**Calculated lattice parameter a and minimum direct gap of crystals of space group I-43m that contain selenium**

Below are the calculated lattice parameter a and minimum direct gap of 7 crystals of space group I-43m that contain selenium. All values come from PBE calculations in VASP.

```
crystal   a (Å)  minimum direct gap (eV)
TaTl3Se4  8.065                      2.3
NbTl3Se4  8.042                      2.1
Na3TaSe4  7.521                      1.6
VTl3Se4   7.906                      1.6
Na3NbSe4  7.501                      1.3
Na3PSe4   7.379                      1.1
Na3SbSe4  7.561                      1.0
```

Among these crystals, the minimum direct gap is largest for TaTl3Se4, at 2.3 eV, and smallest for Na3SbSe4, at 1.0 eV. In general, the minimum direct gap is larger where the lattice parameter a is larger. The tendency fails for Na3SbSe4 and Na3NbSe4. Although Na3SbSe4 has the larger lattice parameter a, 7.561 Å against 7.501 Å, its minimum direct gap of 1.0 eV is smaller than the 1.3 eV of Na3NbSe4. Along VTl3Se4 1.6 eV, NbTl3Se4 2.1 eV, TaTl3Se4 2.3 eV, where a single element moves down its group, the minimum direct gap grows at each step.